### Computed densities of states at the Fermi level for a set of crystals that contain carbon

The 11 crystals that contain carbon below are listed with their densities of states at the Fermi level, computed by PBE in GPAW. The mean atomic mass is fixed by the formula and does not depend on the calculations.

```json
[
  {"crystal": "Si3C", "structure": "R3m", "mean atomic mass (u)": 24.07, "DOS at the Fermi level (states/eV per atom)": 0.184},
  {"crystal": "Sc2Zn2P2C", "structure": "P-6m2", "mean atomic mass (u)": 42.09, "DOS at the Fermi level (states/eV per atom)": 0.196},
  {"crystal": "GeC", "structure": "Cm", "mean atomic mass (u)": 42.32, "DOS at the Fermi level (states/eV per atom)": 0.121},
  {"crystal": "Si4Ge3C", "structure": "P-43m", "mean atomic mass (u)": 42.78, "DOS at the Fermi level (states/eV per atom)": 0.060},
  {"crystal": "ZrC", "structure": "NiAs type", "mean atomic mass (u)": 51.62, "DOS at the Fermi level (states/eV per atom)": 0.149},
  {"crystal": "ZrNbC2", "structure": "R-3m", "mean atomic mass (u)": 52.04, "DOS at the Fermi level (states/eV per atom)": 0.333},
  {"crystal": "Ge3Sn2C3", "structure": "Pm", "mean atomic mass (u)": 61.42, "DOS at the Fermi level (states/eV per atom)": 0.358},
  {"crystal": "HfNb2CN2", "structure": "I4/mmm", "mean atomic mass (u)": 67.39, "DOS at the Fermi level (states/eV per atom)": 0.437},
  {"crystal": "Hf2Si2Ge3C", "structure": "Fmm2", "mean atomic mass (u)": 80.38, "DOS at the Fermi level (states/eV per atom)": 0.463},
  {"crystal": "NbW2C3", "structure": "P-3m1", "mean atomic mass (u)": 82.77, "DOS at the Fermi level (states/eV per atom)": 0.423},
  {"crystal": "GePb2C", "structure": "R3m", "mean atomic mass (u)": 124.76, "DOS at the Fermi level (states/eV per atom)": 0.273}
]
```

Crystals with a higher mean atomic mass tend to have a higher density of states at the Fermi level. A deviation: Si4Ge3C has mean atomic mass 42.78 u and density of states at the Fermi level 0.060 states/eV per atom, while Si3C has mean atomic mass 24.07 u and density of states at the Fermi level 0.184 states/eV per atom. Although the mean atomic mass of Si4Ge3C is higher, its density of states at the Fermi level is lower. The mean atomic mass of ZrC, 51.62 u, is close to that of ZrNbC2, 52.04 u. Their density of states at the Fermi level differs markedly, 0.149 states/eV per atom against 0.333 states/eV per atom.